**Values of minimum direct gap and effective electron mass for crystals of four elements**

Calculations with AM05, performed in SIESTA, provide the minimum direct gap and effective electron mass of the 9 crystals of four elements shown below. Structural relaxation preceded the calculations and was carried out with PBE. The mean atomic mass is not a calculated result but follows directly from the chemical formula.

```
crystal	minimum direct gap (eV)	electron mass (mₑ)	mean atomic mass (u)
Ge2Sn2Te3Se (Cm)	0.484	0.22	105.6
Sc3Al2InN6 (P4mm)	0.351	0.23	32.3
SrAl2SnO6 (R32)	0.624	0.24	35.6
Sc3AlGa2N6 (Cm)	2.446	0.33	32.1
Na2NbSbO6 (R-3)	2.392	0.45	35.7
GaHgTeSe (C2)	1.246	0.53	119.2
CaSnB2O6 (R-3)	3.937	0.75	27.6
Zr2HfSiO8 (Cmmm)	2.292	0.77	43.1
LaLuAl2O6 (R32)	4.947	1.79	46.4
```

A larger effective electron mass tends to go with a larger minimum direct gap, although the relation is not strict. Compared with Sc3AlGa2N6, GaHgTeSe has a larger effective electron mass (0.53 mₑ versus 0.33 mₑ) but a smaller minimum direct gap (1.246 eV versus 2.446 eV), contrary to the general pattern. A mean effective electron mass of 0.80 mₑ is found for the 5 crystals that contain oxygen, against 0.33 mₑ for all others in the table.

It remains open, from calculations like these, whether each crystal can be made. Some of them exist only on paper.